## Crystals of space group Pm-3m compared by density of states near the Fermi level and mean nearest-neighbour distance

Calculated values of density of states near the Fermi level and mean nearest-neighbour distance for 12 crystals of space group Pm-3m are collected in the table. The calculations used PBE in SIESTA 5.4.2. The column of mean atomic mass follows from the formula alone.

```
crystal  mean atomic mass (u)  DOS within 0.2 eV of the Fermi level (states/eV per atom)  mean nearest-neighbour distance (Å)
Ti3AlC                     37                                                        0.6                               2.2652
V4C                        43                                                        1.3                               2.1515
Li3IrN                     45                                                        0.8                               2.0821
GaFe3C                     50                                                        0.9                               2.0473
Sc3SnN                     54                                                        0.6                               2.4195
CdNi3N                     60                                                        0.7                               2.0954
Co3InN                     61                                                        0.6                               2.0861
Ga3InB                     67                                                        0.5                               2.4587
La3AlP                     95                                                        0.7                               3.0238
In                        115                                                        0.6                               3.0988
Ta4N                      148                                                        0.7                               2.3254
Bi                        209                                                        0.6                               3.2871
```

At the top of the range, Bi reaches a mean nearest-neighbour distance of 3.2871 Å. At the bottom stands GaFe3C with 2.0473 Å. The mean atomic mass and the mean nearest-neighbour distance tend to rise together: a crystal whose mean atomic mass is higher usually has a larger mean nearest-neighbour distance. Compare GaFe3C with Ti3AlC: GaFe3C has the higher mean atomic mass, 50 u against 37 u, and still its mean nearest-neighbour distance (2.0473 Å) is smaller than that of Ti3AlC (2.2652 Å).